**Crystals of two elements compared by volume per atom and basal-plane product of resistivity and mean free path**

This table covers 6 crystals of two elements. Their volume per atom and basal-plane product of resistivity and mean free path were calculated in GPAW 26.7.0 at the PBEsol level.

| crystal | structure | volume per atom (Å³) | basal-plane product of resistivity and mean free path (×10⁻¹⁶ Ω m²) |
|---|---|---|---|
| PdTe | NiAs type | 20.950 | 11.590 |
| AuSn | NiAs type | 22.581 | 10.243 |
| AuPd | P4/mmm | 15.876 | 8.458 |
| Al3Ag | P4/mmm | 16.293 | 6.612 |
| Al3Ag | I4/mmm | 16.485 | 6.548 |
| CoPt | P4/mmm | 12.985 | 5.599 |

The largest volume per atom in the table belongs to AuSn (22.581 Å³), the smallest to CoPt (12.985 Å³). On the whole, entries whose volume per atom is larger also show a larger basal-plane product of resistivity and mean free path. Despite a volume per atom of 16.485 Å³, larger than the 15.876 Å³ of AuPd, Al3Ag (I4/mmm) has a basal-plane product of resistivity and mean free path of 6.548 ×10⁻¹⁶ Ω m², which is smaller than the 8.458 ×10⁻¹⁶ Ω m² of AuPd.